The table lists the bulk modulus, elastic constant C11, Poisson's ratio and lattice parameter a of 7 crystals of the CsCl type, calculated with r2SCAN+rVV10 in the unnamed code.

```
crystal	bulk modulus (GPa)	C11 (GPa)	Poisson's ratio	a (Å)
InNi	142.3	174.3	0.349	3.10
AlIr	257.0	359.0	0.308	2.99
AlNi	180.4	234.9	0.296	2.86
AlRh	219.4	336.7	0.287	2.97
AlRu	225.7	356.6	0.272	2.98
TiCo	164.8	283.5	0.266	2.98
FeCo	203.4	311.0	0.257	2.83
```

A tendency is seen for the elastic constant C11 to be higher where the bulk modulus is higher. Against this tendency, the elastic constant C11 of AlNi (234.9 GPa) is lower than that of TiCo (283.5 GPa), even though the bulk modulus of AlNi (180.4 GPa) is higher than that of TiCo (164.8 GPa). Of the crystals listed, 4 contain aluminium. Their mean bulk modulus is 220.6 GPa, against 170.2 GPa for the remaining entries.